Calculations with MEAM in LAMMPS yield the maximum zone-centre phonon frequency without LO shift, transverse speed of sound and Young's modulus of the 9 crystals that contain platinum in the table.

<table>
<tr><th>crystal</th><th>structure</th><th>max. phonon at Γ, no LO shift (cm⁻¹)</th><th>transverse speed of sound (km/s)</th><th>Young's modulus (GPa)</th></tr>
<tr><td>Ni5Pt</td><td>C2/m</td><td>284.31</td><td>2.70</td><td>221</td></tr>
<tr><td>Cu5Pt</td><td>Cmmm</td><td>208.58</td><td>2.04</td><td>129</td></tr>
<tr><td>Cu5Pt</td><td>C2/m</td><td>209.21</td><td>2.08</td><td>134</td></tr>
<tr><td>Cu4Pt</td><td>R-3m</td><td>210.34</td><td>2.10</td><td>141</td></tr>
<tr><td>Cu3Pt2</td><td>R-3m</td><td>210.22</td><td>1.97</td><td>152</td></tr>
<tr><td>CoPt</td><td>Pmma</td><td>219.56</td><td>2.20</td><td>204</td></tr>
<tr><td>Ni4Pt3</td><td>C2/m</td><td>244.90</td><td>2.13</td><td>188</td></tr>
<tr><td>Cu4Pt</td><td>Immm</td><td>205.13</td><td>2.01</td><td>132</td></tr>
<tr><td>CoPt</td><td>C2/m</td><td>227.62</td><td>2.12</td><td>191</td></tr>
</table>

On the whole, the maximum zone-centre phonon frequency without LO shift rises with the transverse speed of sound, though not in every case. The tendency does not hold for Cu5Pt (Cmmm) and Cu3Pt2: the transverse speed of sound of Cu5Pt (Cmmm) is higher (2.04 km/s against 1.97 km/s), but its maximum zone-centre phonon frequency without LO shift, 208.58 cm⁻¹, is lower than that of Cu3Pt2, 210.22 cm⁻¹. The transverse speed of sound of Ni5Pt, 2.70 km/s, is the highest in the table, and that of Cu3Pt2, 1.97 km/s, is the lowest.